# Computed volume per atom, density and formation energy for a set of crystals of space group I4/mmm

In this example, 10 crystals of space group I4/mmm are compared. Their volume per atom, density and formation energy were calculated with PBE, using GPAW.

```
crystal,volume per atom (Å³),density (g/cm³),formation energy (eV/atom)
V2S5,29.5,2.111,-0.35
Sr4As2O,28.0,4.369,-1.60
Sr4Sb2O,31.1,4.649,-1.57
ZrMn4Al8,14.2,4.723,-0.35
CsAuI3,44.8,5.263,-0.86
Sr4Bi2O,32.3,5.761,-1.48
AgTeSe2,23.9,6.847,0.00
Ba2HfO4,17.2,7.145,-3.09
LaPd2P2,17.9,7.683,-1.01
AlPb2,27.4,8.902,0.16
```

If the density and the formation energy of the crystals are compared, no clear pattern is found. A single element is replaced by the next one down its group in the series Sr4As2O -1.60 eV/atom, Sr4Sb2O -1.57 eV/atom, Sr4Bi2O -1.48 eV/atom. At each step, the formation energy rises. The formation energy ranges from -3.09 eV/atom for Ba2HfO4 to 0.16 eV/atom for AlPb2. A mean formation energy of -1.94 eV/atom is found for the 4 crystals that contain oxygen, and one of -0.40 eV/atom for all the others.